### Computed minimum direct gaps for crystals of space group P6_3/mmc

Using rev-vdW-DF2 in Quantum ESPRESSO, we calculated the minimum direct gaps of 11 crystals of space group P6_3/mmc, and the results are listed below. The column for mean atomic mass is taken from the formula of each crystal, not from the calculations.

```
crystal	mean atomic mass (u)	minimum direct gap (eV)
InSe	96.90	0.228
N	14.01	6.986
MoSe2	84.63	1.419
HBr	40.46	0.991
C	12.01	5.006
SnTe	123.16	0.435
CrSe2	69.98	0.731
GaSe	74.35	0.680
AlB2N3	15.10	2.351
WO2	71.95	1.522
MoS2	53.36	1.669
```

The largest minimum direct gap in the table belongs to N (6.986 eV). The smallest minimum direct gap belongs to InSe (0.228 eV). A higher mean atomic mass mostly comes with a smaller minimum direct gap in this table, though not in every case. Exceptions exist. For MoSe2, the mean atomic mass is 84.63 u and the minimum direct gap 1.419 eV, for CrSe2 they are 69.98 u and 0.731 eV, so the mean atomic mass of MoSe2 is higher while its minimum direct gap is larger. Another pair that does not follow the trend is WO2 and HBr. The higher mean atomic mass belongs to WO2, 71.95 u against 40.46 u, but WO2 has the larger minimum direct gap, 1.522 eV against 0.991 eV. Of the crystals listed, 4 contain selenium. Their mean minimum direct gap is 0.765 eV, while the others have a mean of 2.709 eV.